Table of maximum atomic spin moment and gap between filled and empty levels for point defects in crystals that contain tantalum

For 8 point defects in crystals that contain tantalum the calculated maximum atomic spin moment and gap between filled and empty levels are given below. The calculations used r2SCAN and were run in VASP 6.6.1.

| crystal | crystal structure | defect | max. spin moment of an atom (μB) | gap between filled and empty levels (eV) |
|---|---|---|---|---|
| LiTaO3 | R3c | Al-doped, cell of 40 atoms | 0.51 | 0.805 |
| LuYTa2O8 | C2 | far pair of N dopants, cell of 24 atoms | 0.53 | 0.626 |
| Ba2TaGaO6 | Fm-3m | In-doped, cell of 40 atoms | 0.47 | 0.384 |
| Ta2O5 | C2/c | 12.5% Ir | 1.09 | 0.306 |
| MgTaNbO6 | P-42_1m | W-doped, cell of 36 atoms | 0.43 | 0.088 |
| YTaO4 | C2/c | Sr-doped, cell of 24 atoms | 0.12 | 0.000 |
| Ba3MgTaNbO9 | P3m1 | Ba vacancy (site 1 of 3), cell of 29 atoms | 0.36 | 0.000 |
| TaNb3Al4O16 | Immm | Al vacancy (site 2 of 2), cell of 23 atoms | 0.47 | 0.000 |

Among the 3 crystals that contain niobium, the mean gap between filled and empty levels is 0.029 eV, compared with 0.424 eV for the remaining ones. In most pairs of crystals, the one with the larger gap between filled and empty levels also has the larger maximum atomic spin moment. For Al-doped LiTaO3 and Ta2O5 with 12.5% Ir the order is different: Al-doped LiTaO3 has the larger gap between filled and empty levels (0.805 eV versus 0.306 eV), while its maximum atomic spin moment (0.51 μB) is smaller than that of Ta2O5 with 12.5% Ir (1.09 μB).